**Mean nearest-neighbour distance, density and lattice parameter b of crystals of space group Pca2_1**

The following table contains calculated values of the mean nearest-neighbour distance, density and lattice parameter b for 6 crystals of space group Pca2_1. The calculations were carried out in Quantum ESPRESSO 7.5 with PBE.

```
crystal,mean nearest-neighbour distance (Å),density (g/cm³),b (Å)
HfO2,2.0646,10.32,5.052
ZrO2,2.0759,5.88,5.099
MnPBr,2.3549,5.38,6.072
CuSeS,2.2847,5.38,6.002
TiNbO4,1.9413,4.81,5.328
GaAlN2,1.9162,4.62,6.347
```

GaAlN2 is found to have the largest lattice parameter b in the table (6.347 Å), while HfO2 has the smallest (5.052 Å). For most entries, a higher density is accompanied by a smaller lattice parameter b.

An exception is found in MnPBr and TiNbO4: MnPBr has the higher density of the two (5.38 g/cm³ against 4.81 g/cm³), yet its lattice parameter b is larger than that of TiNbO4 (6.072 Å against 5.328 Å). A mean lattice parameter b of 5.160 Å is found for the 3 crystals that contain oxygen, compared with 6.140 Å for the rest.